Calculated formation energy, elastic constant C44 and Young's modulus for crystals that contain cadmium

Here are 11 crystals that contain cadmium. The formation energy, elastic constant C44 and Young's modulus in each row come from SevenNet-l3i5 calculations run in SevenNet.

| crystal | formation energy (eV/atom) | C44 (GPa) | Young's modulus (GPa) |
|---|---|---|---|
| ZnGa4CdO8 (F-43m) | -1.69 | 82.92 | 153.80 |
| CdPbSb4O12 (P-31m) | -1.41 | 31.88 | 111.03 |
| Al4CdSnO8 (F-43m) | -2.34 | 32.13 | 101.26 |
| CdAgN (P-6m2) | 0.55 | 11.70 | 53.46 |
| MgZnCdS3 (P3m1) | -0.94 | 16.00 | 51.24 |
| ZnCdCuO3 (P3m1) | -0.90 | 12.19 | 50.24 |
| CdFeIrPb (P4mm) | 0.48 | 18.58 | 49.54 |
| Sr2Cd5Cu5 (P-6m2) | -0.10 | 18.64 | 45.36 |
| CaCdGeP2 (P6_3mc) | -0.43 | 9.64 | 37.37 |
| Ga2Cd4O7 (P6_3/mmc) | -1.22 | 15.73 | 35.98 |
| BaCd2BiSb (P3m1) | -0.50 | 6.29 | 19.79 |

Crystals with a higher elastic constant C44 mostly have a higher Young's modulus too. Sr2Cd5Cu5 and CdAgN go against this. Sr2Cd5Cu5 has the higher elastic constant C44, 18.64 GPa to 11.70 GPa, while its Young's modulus of 45.36 GPa is lower than the 53.46 GPa of CdAgN.